The table below lists the distance to the site's neighbours, substitution energy and change in volume per atom of 9 point defects in crystals that contain oxygen, all calculated with PBEsol in Quantum ESPRESSO 7.5.

```
crystal	crystal structure	defect	mean distance to neighbours (Å)	substitution energy (eV)	change in volume (%)
ZrO2	I4_1/amd	Nb-doped, cell of 30 atoms	2.0361	3.29	-0.788
AlGaCu2O4	P-3m1	Si-doped, cell of 32 atoms	1.8218	-0.47	-0.876
Sr2ZrTiO6	I4/m	Bi-doped, cell of 40 atoms	2.1788	8.48	1.625
PbTiO3	Pmm2	N-doped, +0.75% biaxial strain in the (100) plane, cell of 30 atoms	2.0016	4.96	0.508
MgMoO4	P2/c	V-doped, cell of 24 atoms	1.7851	1.24	-1.174
CdO	rock salt	N-doped, cell of 32 atoms	2.3306	4.37	-0.076
SrTiO3	cubic perovskite	Ni-doped, cell of 40 atoms	1.8934	8.11	-1.546
Zr3HfO8	Amm2	Nb-doped, cell of 24 atoms	2.0004	3.33	-0.792
Li2O	antifluorite	Na-doped, cell of 24 atoms	2.1303	1.85	5.810
```

There is a tendency for a larger distance to the site's neighbours to go with a larger change in volume per atom. It is a tendency, not a strict rule. An example that does not fit is N-doped CdO, whose distance to the site's neighbours of 2.3306 Å is larger than the 2.1303 Å of Na-doped Li2O, while its change in volume per atom, at -0.076 %, is smaller than the 5.810 % of Na-doped Li2O. N-doped CdO has the largest distance to the site's neighbours in the table, at 2.3306 Å. The smallest distance to the site's neighbours belongs to V-doped MgMoO4, at 1.7851 Å. All defects here are neutral. Their energies are for atoms exchanged with the pure elements.